We calculated the formation energy and maximum atomic spin moment of 11 crystals of space group P2/m with PBE+D3(BJ). The calculations used VASP. The table gives the results. The mean atomic mass follows directly from the composition. It is not computed.

| crystal | mean atomic mass (u) | formation energy (eV/atom) | max. spin moment of an atom (μB) |
|---|---|---|---|
| ZrHfV2Te8 | 116.0 | −0.551 | 1.3 |
| Mg3CuCl8 | 35.0 | −1.613 | 0.5 |
| VPt3Te8 | 138.1 | −0.331 | 1.8 |
| VPt3S8 | 74.4 | −0.525 | 1.2 |
| Zr3VS8 | 48.4 | −1.429 | 1.1 |
| VInTe4 | 112.7 | −0.165 | 1.0 |
| VGaSe2S2 | 57.1 | −0.536 | 0.5 |
| Hf3VS8 | 70.2 | −1.461 | 1.1 |
| CoNiO4 | 30.3 | −0.784 | 0.7 |
| VPt3Se8 | 105.7 | −0.402 | 1.5 |
| VSbSe4 | 81.4 | −0.394 | 0.8 |

In the series VPt3S8 1.2 μB, VPt3Se8 1.5 μB, VPt3Te8 1.8 μB, one element moves down its group. The maximum atomic spin moment rises at each step. The maximum atomic spin moment largely follows the mean atomic mass. Crystals with a higher mean atomic mass mostly show a larger maximum atomic spin moment. Compare VInTe4 with VPt3S8. The mean atomic mass of VInTe4 is higher, at 112.7 u against 74.4 u. But its maximum atomic spin moment is smaller, at 1.0 μB against 1.2 μB.